The table listed the bulk modulus, shear modulus and electronic permittivity of 12 crystals that contain oxygen, calculated with PBEsol in VASP.

```
crystal              bulk modulus (GPa)  shear modulus (GPa)  electronic relative permittivity
Ba2ZrHfO6 (Fm-3m)                168.08                  104                             4.830
Sc3BiO6 (R3)                     156.99                   68                             5.618
Ca2BiSbO6 (C2/m)                 136.43                   52                             5.044
Sr6Li2SbAsO12 (R-3)              101.94                   54                             3.758
CaCdC2O6 (R-3)                    90.91                   33                             3.080
CaSeO4 (I4_1/a)                   85.30                   41                             3.414
BaZnC2O6 (R-3m)                   84.82                   28                             3.138
BaTi2SnO6 (Amm2)                  76.97                   49                             6.604
KCu3O2 (R-3m)                     60.01                    7                             5.229
Li5AgSO2 (P4/mmm)                 57.18                   25                             4.170
BaSnO2 (P2_1/c)                   55.39                   26                             5.814
SiGeSnO6 (P1)                     29.36                   18                             3.082
```

In these data, the electronic permittivity did not follow the shear modulus in any recognisable way.